For 15 crystals of three elements, the maximum atomic spin moment and degree of spin polarisation near the Fermi level were calculated with PBE. The calculations were done in Quantum ESPRESSO. The table shows the results. The mean atomic mass column was not calculated. It comes from the formula of each crystal.

```
crystal       structure  max. spin moment of an atom (μB)  mean atomic mass (u)  degree of spin polarisation (%)
TiTaCo6          P4/mmm                             1.120                  72.8                             67.6
Ti6CoCu           P-6m2                             0.136                  51.2                              3.0
ScFePd             Imma                             2.474                  69.1                             41.5
CoNiSi     half-Heusler                             1.338                  48.6                             67.5
FeNiP             P-62m                             1.425                  48.5                             62.1
HfCrN2            P-3m1                             2.163                  64.6                             33.1
MnNiP2            P-3m1                             2.008                  43.9                              7.3
CuSnO3             C2/m                             0.594                  46.1                             81.9
V6AuSi             Pm-3                             0.243                  66.3                              1.4
CdCoO2           P4/mmm                             2.560                  50.8                             99.0
TiNbS4            P-4m2                             0.453                  44.8                             92.4
MnFe3B4              Pm                             1.613                  33.2                             62.9
Hf2VN3           I4/mmm                             1.191                  75.0                             23.9
Cs2MoCl6          Fm-3m                             1.345                  63.8                            100.0
Al5Co3Ru2         P-6m2                             1.049                  51.4                             13.6
```

I could not find a clear trend between the maximum atomic spin moment and the degree of spin polarisation near the Fermi level in this table. The table spans values of the degree of spin polarisation near the Fermi level from 1.4 % to 100.0 %. The top value is found for Cs2MoCl6. The bottom value is found for V6AuSi.